### Calculated elastic constant C13, Young's modulus and elastic constant C33 of crystals that contain sulfur

We ran PET-MAD-S 1.6 calculations in UPET 0.3.1 for 10 crystals that contain sulfur. The table shows the resulting elastic constant C13, Young's modulus and elastic constant C33.

```
crystal            C13 (GPa)  Young's modulus (GPa)  C33 (GPa)
Cu3SeS2 (P3m1)            73                  56.59        133
ZnAlInS4 (R3m)            65                  67.79        100
GaCd2CuS4 (I-42m)         61                  60.12         91
MgHg4S5 (I-4m2)           50                  37.54         63
Hg5SeS4 (I-4m2)           48                  34.36         61
NaCu2SbS4 (I-42m)         48                  45.90         65
AlInS3 (P6_3/mmc)         47                  86.20        164
Zn2Hg2SeS3 (P3m1)         42                  53.81        112
TiAg4S4 (I-42m)           33                  37.96         46
TaNbS8 (P422)             10                 131.08        151
```

The elastic constant C33 and the Young's modulus mostly go together: a higher elastic constant C33 usually means a higher Young's modulus. Cu3SeS2 is an exception. Its elastic constant C33 is higher than that of ZnAlInS4 (133 GPa against 100 GPa), but its Young's modulus is lower (56.59 GPa against 67.79 GPa). The mean Young's modulus is 41.90 GPa for the 3 crystals that contain mercury and 69.38 GPa for the rest. The Young's modulus is highest for TaNbS8, with 131.08 GPa, and lowest for Hg5SeS4, with 34.36 GPa.